## Crystals that contain magnesium: formation energy and band gap

Here are 7 crystals that contain magnesium, with their formation energy and band gap as calculated with PBEsol using GPAW.

```
crystal      structure  formation energy (eV/atom)  band gap (eV)
Mg3Cd5Si4        P-43m                        0.04           0.00
MgHgSe10          C2/m                       −0.08           0.00
Mg3Ni3As4        P-43m                       −0.29           0.00
MgZrH3            Cmcm                       −0.31           0.00
MgHgSnSe2S2         C2                       −0.57           1.23
Mg2Pt           P6_222                       −0.65           0.00
MgTiF6             R-3                       −3.47           4.69
```

Mg3Cd5Si4 tops the list for formation energy with 0.04 eV/atom, while MgTiF6 comes last with −3.47 eV/atom. By and large, the higher the formation energy, the smaller the band gap. The tendency has exceptions, among them MgHgSnSe2S2 and Mg2Pt. Although the formation energy of MgHgSnSe2S2 is higher, at −0.57 eV/atom against −0.65 eV/atom, its band gap is larger: 1.23 eV against 0.00 eV.